### Maximum zone-centre phonon frequency without LO shift, elastic constant C33 and density for crystals of four elements

Below are maximum zone-centre phonon frequency without LO shift, elastic constant C33 and density for 6 crystals of four elements. The values were computed with CHGNet 0.3.0, using the chgnet package. Mean atomic masses are taken from the formulas, not from the calculations.

| crystal | structure | max. phonon at Γ, no LO shift (cm⁻¹) | C33 (GPa) | density (g/cm³) | mean atomic mass (u) |
|---|---|---|---|---|---|
| Sr3FeIrO6 | R-3c | 505 | 122.95 | 6.5 | 55 |
| MgCd2CuO4 | R3m | 500 | 150.08 | 5.4 | 47 |
| MgCd3Sn4O8 | P3m1 | 445 | 53.93 | 5.9 | 60 |
| Na2TaOsO6 | R-3 | 765 | 173.54 | 7.2 | 51 |
| Hf2TiMoO8 | P-42m | 703 | 370.35 | 8.0 | 52 |
| Sr3CoIrO6 | R-3c | 565 | 146.68 | 6.6 | 55 |

The elastic constant C33 of Hf2TiMoO8, 370.35 GPa, is the highest in the table. That of MgCd3Sn4O8, 53.93 GPa, is the lowest. In most cases, the higher the elastic constant C33, the higher the maximum zone-centre phonon frequency without LO shift. MgCd2CuO4 and Sr3FeIrO6 depart from this. The elastic constant C33 of MgCd2CuO4 is higher (150.08 GPa against 122.95 GPa), but its maximum zone-centre phonon frequency without LO shift is lower (500 cm⁻¹ against 505 cm⁻¹).